Each of the 12 crystals of space group P4/mmm below is given with its mean nearest-neighbour distance, Grüneisen parameter, linear thermal expansion coefficient at 300 K and transverse speed of sound. These were calculated with PET-OMAD-S in UPET 0.3.1.

```
crystal    mean nearest-neighbour distance (Å)  Grüneisen parameter at 300 K  linear thermal expansion at 300 K (×10⁻⁶/K)  transverse speed of sound (km/s)
K2HCl                                     3.03                         0.680                                         18.6                             2.420
LuBi2ClO4                                 2.37                         1.314                                         14.5                             2.294
ScZrN2                                    2.25                         1.505                                          6.1                             5.306
LiScPd2                                   2.72                         1.710                                         13.8                             2.435
Al2CoOs                                   2.53                         1.748                                          8.1                             3.432
TaNbMo2                                   2.76                         1.779                                          6.8                             2.151
Y2CdHg                                    3.18                         1.808                                         15.7                             1.775
Ti2AlRu                                   2.67                         2.020                                         11.6                             2.837
VPd                                       2.65                         2.074                                          9.4                             3.496
RbCu4S3                                   2.43                         2.137                                         33.4                             1.890
AgPd                                      2.77                         2.197                                         12.8                             2.044
ZrInN2                                    2.29                         2.207                                         10.8                             3.404
```

At 2.207, the Grüneisen parameter of ZrInN2 is the largest here. The Grüneisen parameter of K2HCl, 0.680, is the smallest. Sorting these crystals by Grüneisen parameter gives no clear order in transverse speed of sound.